## Calculated ionisation energy and mean nearest-neighbour distance of films with (11-20) faces that contain selenium

For 7 films with (11-20) faces that contain selenium, the ionisation energy and mean nearest-neighbour distance were calculated with AM05, using SIESTA 5.4.2. The results are given in the table below.

| crystal | crystal structure | film | ionisation energy (eV) | mean nearest-neighbour distance (Å) |
|---|---|---|---|---|
| SrMgTeSe(11-20) | R3m | 4.3 Å | 4.576 | 2.72 |
| NaBiSeS(11-20) | R3m | 4.1 Å | 4.629 | 2.64 |
| CdHgTeSe(11-20) | R3m | 4.5 Å | 5.283 | 2.65 |
| Cd3Hg3Te2Se4(11-20) | – | 7 Å, Se at the surface | 5.447 | 2.71 |
| Cd2SeS(11-20) | R3m | 6.3 Å | 5.742 | 2.53 |
| ZnCd2SeS2(11-20) | P3m1 | 8.3 Å | 5.837 | 2.42 |
| MgZnSe2(11-20) | P3m1 | 6.1 Å | 5.979 | 2.47 |

The mean nearest-neighbour distance and the ionisation energy mostly move in opposite directions. A crystal with a larger mean nearest-neighbour distance usually has a lower ionisation energy. Compare Cd3Hg3Te2Se4(11-20) and NaBiSeS(11-20): the mean nearest-neighbour distance is larger for Cd3Hg3Te2Se4(11-20) (2.71 Å as opposed to 2.64 Å), yet the ionisation energy of Cd3Hg3Te2Se4(11-20) is higher, at 5.447 eV against 4.629 eV. At the upper end of the mean nearest-neighbour distance values is SrMgTeSe(11-20), with 2.72 Å. At the lower end is ZnCd2SeS2(11-20), with 2.42 Å.